This table gives mean nearest-neighbour distance and density for 12 crystals of four elements. They were computed in tblite at the GFN1-xTB level. The column of mean atomic mass is derived from the formula alone and involves no calculation.

| crystal | mean nearest-neighbour distance (Å) | density (g/cm³) | mean atomic mass (u) |
|---|---|---|---|
| AlB4PN4 (R3m) | 1.6353 | 3.181 | 15.7 |
| ScAlGa2P4 (I2_12_12_1) | 2.3863 | 3.238 | 41.9 |
| Al2GaInP4 (Amm2) | 2.4162 | 3.307 | 45.3 |
| Al2GaInP4 (Pmm2) | 2.4184 | 3.313 | 45.3 |
| YGa3In2N6 (P31m) | 1.9737 | 6.513 | 51.0 |
| Al2Ga2SbP3 (Pm) | 2.4201 | 3.695 | 51.0 |
| AlGaIn2P4 (R3m) | 2.4414 | 3.913 | 56.3 |
| TaNbMo2S8 (Imm2) | 2.4422 | 5.817 | 60.2 |
| AlGa4SbAs4 (Cm) | 2.4790 | 4.941 | 72.7 |
| NbW3SeS7 (Cm) | 2.4171 | 7.705 | 79.0 |
| In4SbAsP2 (Cm) | 2.6101 | 5.208 | 89.7 |
| CdW6SiSe6 (P-6) | 2.6411 | 10.050 | 122.7 |

A higher density is, as a rule, accompanied by a higher mean atomic mass. The tendency does not hold for YGa3In2N6 and AlGa4SbAs4. Although the density of YGa3In2N6, 6.513 g/cm³, is higher than that of AlGa4SbAs4, 4.941 g/cm³, its mean atomic mass of 51.0 u is lower than the 72.7 u of AlGa4SbAs4. Density is mean atomic mass divided by volume per atom. The atoms of AlGa4SbAs4 are heavier on average than those of YGa3In2N6, but their volume per atom is larger, 24.4 Å³ against 13.0 Å³. This makes AlGa4SbAs4 the less dense of the two. At 10.050 g/cm³, the density of CdW6SiSe6 is the highest in the table. The lowest is that of AlB4PN4, at 3.181 g/cm³.